## Computed volume per atom and density for crystals that contain silicon

Calculated with PBE in VASP, the volume per atom and density of 7 crystals that contain silicon are summarized in the following table. Mean atomic masses were taken from the formulas and are not results of the calculations.

```
crystal           volume per atom (Å³)  density (g/cm³)  mean atomic mass (u)
WSi3C2 (Cmmm)                    11.24            7.193                  48.7
RuSiGe3 (P4mm)                   19.91            5.789                  69.4
SiGe3Sn2 (P6mm)                  24.70            5.416                  80.6
HfSi4 (Im-3m)                    20.41            4.732                  58.2
Si4N (I4/mmm)                    16.67            2.517                  25.3
Si3B (Pmmn)                      16.15            2.444                  23.8
Li3Si (P6_3/mcm)                 14.87            1.365                  12.2
```

Across the table, volume per atom and mean atomic mass broadly rise together. Exceptions do occur. Si3B has a larger volume per atom than WSi3C2 (16.15 Å³ against 11.24 Å³), yet its mean atomic mass is lower (23.8 u against 48.7 u). Of all entries, SiGe3Sn2 has the largest volume per atom (24.70 Å³) and WSi3C2 the smallest (11.24 Å³).